**Crystals of two elements and their calculated Debye temperature, elastic constant C44 and volume per atom**

The table below lists the Debye temperature, elastic constant C44 and volume per atom of 9 crystals of two elements, calculated with MEAM in LAMMPS. The mean atomic mass is not a calculated quantity but follows directly from the chemical formula.

| crystal | structure | mean atomic mass (u) | elastic Debye temperature (K) | C44 (GPa) | volume per atom (Å³) |
|---|---|---|---|---|---|
| YMg | CsCl type | 57 | 279.2 | 29.1 | 26.609 |
| AlN | rock salt | 20 | 1179.9 | 270.9 | 8.560 |
| Cu4Pd | I4/m | 72 | 328.7 | 79.0 | 11.951 |
| CoNi | P4/mmm | 59 | 493.8 | 132.3 | 11.014 |
| CoCu2 | I4/mmm | 62 | 390.0 | 79.2 | 11.683 |
| Co2Cu | P-3m1 | 60 | 419.3 | 58.9 | 11.391 |
| Ni3Pd | Cu3Au type | 71 | 413.0 | 108.3 | 12.104 |
| ZrAg | P4/nmm | 100 | 231.4 | 49.7 | 19.966 |
| CoCu2 | P-3m1 | 62 | 381.8 | 45.9 | 11.651 |

Among the crystals considered, AlN has the highest Debye temperature (1179.9 K) and ZrAg the lowest (231.4 K). As a rule, though not without exceptions, crystals whose volume per atom is larger have a lower Debye temperature. One departure from the trend involves Ni3Pd and CoCu2 (P-3m1): Ni3Pd has the larger volume per atom of the two (12.104 Å³ versus 11.651 Å³) but the higher Debye temperature (413.0 K versus 381.8 K).